Outward shift of the neighbours, defect formation energy and maximum shift of a host atom across point defects in crystals that contain nitrogen

Listed here are 18 point defects in crystals that contain nitrogen, each with its outward shift of the neighbours, defect formation energy and maximum shift of a host atom as calculated in VASP at the PBEsol level.

| crystal | crystal structure | defect | mean outward shift of neighbours (Å) | defect formation energy (eV) | max. shift of a host atom (Å) |
|---|---|---|---|---|---|
| Hf5GeN8 | Pm | Hf vacancy (site 3 of 5), cell of 27 atoms | 0.35 | 9.522 | 1.2 |
| ZnH8Br2N4 | C2/m | N-on-Br antisite, cell of 30 atoms | 0.34 | 5.990 | 1.1 |
| Si3Ge2SnN8 | C2 | N vacancy (site 3 of 4), cell of 27 atoms | -0.13 | 2.009 | 0.5 |
| Al2B3PN4 | Cm | N vacancy (next to 2 B), cell of 29 atoms | 0.22 | 4.531 | 0.3 |
| ScInN2 | P4/nmm | N vacancy (next to 1 In and 5 Sc), cell of 31 atoms | 0.04 | 3.202 | 0.3 |
| AlIn2N3 | P3m1 | Al-on-In antisite (site 1 of 2), cell of 24 atoms | -0.19 | -2.944 | 0.2 |
| Si3N4 | P6_3/m | N vacancy (site 2 of 2), cell of 41 atoms | -0.10 | 3.460 | 0.2 |
| TaW2MoN4 | P3m1 | Mo vacancy, cell of 31 atoms | 0.05 | 1.359 | 0.2 |
| HfTiRuN3 | P3m1 | Ti vacancy, cell of 23 atoms | 0.06 | 2.306 | 0.2 |
| BN | Cmc2_1 | B vacancy, +1% biaxial strain in the (11-20) plane, cell of 31 atoms | 0.15 | 5.399 | 0.2 |
| YSc2InN4 | I-4m2 | Y vacancy, cell of 31 atoms | 0.07 | 9.013 | 0.1 |
| Sc2InN3 | P2_1/m | In vacancy, cell of 23 atoms | 0.09 | 5.020 | 0.1 |
| WMoN2 | Imm2 | Mo vacancy (site 2 of 2), cell of 23 atoms | 0.03 | -0.703 | 0.1 |
| ZrHf3C2N2 | Pm | Zr vacancy, cell of 31 atoms | 0.08 | 5.712 | 0.1 |
| Ti4In2CN | P-3m1 | Ti vacancy (next to 3 C), cell of 31 atoms | 0.08 | 5.165 | 0.1 |
| Al2GaIn3N6 | P31m | Ga-on-Al antisite, cell of 36 atoms | 0.05 | 1.649 | 0.0 |
| ZrNbN2 | P-6m2 | Zr-on-Nb antisite, cell of 36 atoms | 0.04 | -1.082 | 0.0 |
| Hf2CN | R-3m | C-on-N antisite, cell of 28 atoms | -0.01 | 1.929 | 0.0 |

Crystals with a higher defect formation energy mostly have a larger outward shift of the neighbours as well, although the trend is not strict. The N vacancy in Si3N4 and the Mo vacancy in TaW2MoN4 break the pattern: the N vacancy in Si3N4 has the higher defect formation energy of the two (3.460 eV versus 1.359 eV), and still its outward shift of the neighbours (-0.10 Å) is smaller than that of the Mo vacancy in TaW2MoN4 (0.05 Å). The outward shift of the neighbours ranges from -0.19 Å for the Al-on-In antisite in AlIn2N3 up to 0.35 Å for the Hf vacancy in Hf5GeN8. We consider only neutral defects, with energies taken for atoms exchanged with the pure elements.